Selected crystals that contain boron and their calculated formation energy, minimum direct gap and density

Listed below are 9 crystals that contain boron together with their formation energy, minimum direct gap and density. These quantities were computed with PBE, and the calculations were run in Quantum ESPRESSO 7.5.

| crystal | structure | formation energy (eV/atom) | minimum direct gap (eV) | density (g/cm³) |
|---|---|---|---|---|
| GaBAs2 | R3m | 0.0357 | 0.20 | 5.124 |
| Ca2HgB2O6 | R-3m | −2.2161 | 1.00 | 4.715 |
| Al3BN4 | P-43m | −1.1248 | 3.36 | 3.268 |
| CuBF4 | Cmcm | −2.1845 | 2.21 | 2.911 |
| AlBP2 | P3m1 | −0.2233 | 1.22 | 2.569 |
| Ga2InB3N6 | P3m1 | −0.1672 | 0.54 | 5.452 |
| Sc2PbB2O7 | R32 | −2.6088 | 4.27 | 3.492 |
| Sc3In3B2N8 | P3m1 | −0.4060 | 0.45 | 4.866 |
| LiBS2 | I-42d | −0.8109 | 2.51 | 2.281 |

Crystals with a higher density generally have a smaller minimum direct gap, although the relation is not strict. A counterexample is provided by Sc2PbB2O7 and AlBP2. With a density of 3.492 g/cm³, Sc2PbB2O7 exceeds the 2.569 g/cm³ of AlBP2 in this respect, yet its minimum direct gap is larger: 4.27 eV, as opposed to 1.22 eV for AlBP2. Among the crystals in the table, Ga2InB3N6 has the highest density, at 5.452 g/cm³, and LiBS2 has the lowest density, at 2.281 g/cm³. These calculations make no statement about whether the crystals can all be obtained, and certain of them are known only as computed structures.